Listed are 9 crystals that contain sulfur with their mean nearest-neighbour distance and bulk modulus, as calculated in UPET with PET-MAD-S 1.6.

```
crystal              mean nearest-neighbour distance (Å)  bulk modulus (GPa)
Li3NbS4 (P-43m)                                   2.3757               11.59
Sn2SeS (R-3m)                                     2.9456               52.33
Zn3Cd5Te2Se2S4 (Cm)                               2.4691               53.43
Cd2Hg2SeS3 (Pmm2)                                 2.5680               53.97
Cd12TeSeS10 (P1)                                  2.5581               57.10
InCuSeS (Pm)                                      2.3768               63.88
Zn3CdSeS3 (Pm)                                    2.3718               66.98
Zn2SeS (P3m1)                                     2.3732               67.47
Li2Pd2PtSN8 (C2/m)                                1.8804              125.87
```

The largest mean nearest-neighbour distance was found for Sn2SeS, at 2.9456 Å. The smallest mean nearest-neighbour distance was that of Li2Pd2PtSN8, at 1.8804 Å. A tendency showed between mean nearest-neighbour distance and bulk modulus: as one rose, the other mostly fell.

The comparison of Cd2Hg2SeS3 with Li3NbS4 ran the other way. With 2.5680 Å against 2.3757 Å, Cd2Hg2SeS3 had the larger mean nearest-neighbour distance, yet its bulk modulus of 53.97 GPa was higher than the 11.59 GPa of Li3NbS4. Li3NbS4 and Zn3CdSeS3 had nearly the same mean nearest-neighbour distance (2.3757 Å and 2.3718 Å) but clearly different bulk modulus: 11.59 GPa against 66.98 GPa.